For 7 crystals that contain bismuth, the density of states near the Fermi level and net spin moment per atom were calculated with r2SCAN+rVV10 using VASP 6.6.1, and the results are given in the table. The calculations were carried out on structures that had already been relaxed with PBEsol. The mean atomic mass listed in the table is obtained from the formula alone, not from the calculations.

```
crystal            mean atomic mass (u)  DOS within 0.2 eV of the Fermi level (states/eV per atom)  net moment per atom (μB)
Sr2VBiO6 (P4/mmm)                  53.1                                                      0.077                     0.098
TiAlBi2O6 (Amm2)                   58.9                                                      0.252                     0.074
LaScRuBiO6 (R3)                    59.0                                                      0.387                     0.100
BiFeO3 (R3m)                       62.6                                                      0.343                     0.899
FeRuBi2O6 (R3)                     67.1                                                      0.590                     0.489
Mn4AlPd2Bi (Cm)                    83.6                                                      0.619                     1.952
AlFe4Pd2Bi (R3m)                   84.0                                                      0.409                     1.393
```

- The largest net spin moment per atom in the table is found for Mn4AlPd2Bi (1.952 μB), and the smallest net spin moment per atom for TiAlBi2O6 (0.074 μB).
- In most cases, the net spin moment per atom is larger where the mean atomic mass is higher.
- One deviation is seen for TiAlBi2O6 compared with Sr2VBiO6: the mean atomic mass is higher for TiAlBi2O6 (58.9 u) than for Sr2VBiO6 (53.1 u), whereas the net spin moment per atom of TiAlBi2O6 (0.074 μB) is smaller than that of Sr2VBiO6 (0.098 μB).
- Averaged over the 3 crystals that contain aluminium, the net spin moment per atom is 1.140 μB. For the other crystals, the average is 0.397 μB.